## Films with (10-10) faces that contain nitrogen: calculated band gap and ionisation energy

Using PBE as implemented in VASP, we computed the band gap and ionisation energy of 8 films with (10-10) faces that contain nitrogen. The table below summarizes these values. All structures had previously been relaxed with PBEsol, a different method from the one used for the properties.

| crystal | crystal structure | film | band gap (eV) | ionisation energy (eV) |
|---|---|---|---|---|
| InN(10-10) | – | 12 Å, In at the surface | 0.2 | 5.082 |
| GaIn3N4(10-10) | – | 12 Å, Ga at the surface | 0.4 | 5.385 |
| AlIn3N4(10-10) | – | 12 Å, Al at the surface | 0.5 | 5.160 |
| ScIn3N4(10-10) | – | 12 Å, Sc at the surface | 0.7 | 3.596 |
| Ti2InN3(10-10) | P-3m1 | 5.3 Å | 0.9 | 5.435 |
| ScGaN2(10-10) | R-3m | 5.4 Å | 0.9 | 3.491 |
| Sc2AlGa3N6(10-10) | P31m | 14.8 Å | 2.0 | 4.185 |
| BN(10-10) | wurtzite | 8.8 Å | 3.8 | 6.347 |

The data give no clear sign that the band gap depends on the ionisation energy in this set. Of the entries, 3 crystals contain scandium, and their mean ionisation energy is 3.757 eV, whereas the remaining crystals average 5.482 eV.